The following table covers 11 point defects in crystals that contain oxygen. The maximum atomic spin moment and gap between filled and empty levels given there were calculated in the unnamed plane-wave code with RS-DDH. For the structures themselves, I relied on an earlier relaxation with HSE06.

| crystal | crystal structure | defect | max. spin moment of an atom (μB) | gap between filled and empty levels (eV) |
|---|---|---|---|---|
| SrTiO3 | I4/mcm | C-doped, cell of 40 atoms | 1.069 | 2.48 |
| LiNbO3 | R3c | In-doped, cell of 40 atoms | 0.573 | 1.68 |
| Sr2TiO4 | I4/mmm | P-doped, cell of 35 atoms | 0.310 | 2.36 |
| BaNi2As2O8 | R-3 | Ir-doped, cell of 52 atoms | 1.754 | 3.15 |
| Y2Si2O7 | P2_1/m | H-doped, cell of 44 atoms | 0.094 | 3.33 |
| BaGeB2O6 | R-3 | N-doped, cell of 40 atoms | 0.513 | 4.89 |
| InAgSe2O8 | C2/m | N-doped, cell of 48 atoms | 0.509 | 3.38 |
| MgMoO4 | C2/m | P-doped, cell of 48 atoms | 0.419 | 2.86 |
| YGaO3 | P6_3cm | P-doped, cell of 30 atoms | 0.305 | 2.31 |
| Y2O3 | Ia-3 | As-doped, cell of 40 atoms | 0.304 | 2.60 |
| SnO2 | Pbcn | Ag-doped, cell of 24 atoms | 0.355 | 2.11 |

The largest gap between filled and empty levels belongs to N-doped BaGeB2O6 (4.89 eV), and the smallest gap between filled and empty levels to In-doped LiNbO3 (1.68 eV). Across these crystals, the gap between filled and empty levels and the maximum atomic spin moment vary without any clear relation to each other.